The density of states near the Fermi level and work function shown here for 12 films with (010) faces were not measured but calculated, with PBE as implemented in GPAW 26.7.0. The calculations used structures that had previously been relaxed with PBEsol.

```
crystal         crystal structure                    film  DOS within 0.2 eV of the Fermi level (states/eV per atom)  work function (eV)
Pt6Te5S(010)                   Cm                  17.5 Å                                                       0.44                 4.7
W6C5(010)                    C2/m                   9.1 Å                                                       0.47                 4.7
NiPtGe2(010)               Pmc2_1                   6.0 Å                                                       0.60                 4.7
W3Mo(010)                    Cmmm                   4.5 Å                                                       0.99                 4.5
W2MoSi5Ge(010)                 Cm                   9.1 Å                                                       0.52                 4.3
TiWSi2(010)                     –   8 Å, W at the surface                                                       0.68                 4.3
TaWSi4(010)                  Cmmm                   8.0 Å                                                       0.37                 4.2
TiNbGe2(010)                 Cmmm                   9.4 Å                                                       0.68                 3.7
Ti2SiGe(010)                 Cmmm                   8.6 Å                                                       0.74                 3.7
Y2AlRe2Sb(010)               Amm2                   4.2 Å                                                       0.85                 3.6
ZrTiSi2(010)                    –  8 Å, Zr at the surface                                                       0.69                 3.3
SrPb(010)                    Cmcm                  18.3 Å                                                       0.42                 2.3
```

The highest density of states near the Fermi level in the table was found for W3Mo(010) (0.99 states/eV per atom), the lowest for TaWSi4(010) (0.37 states/eV per atom). Ordering the crystals by density of states near the Fermi level did not bring their work function into any evident pattern.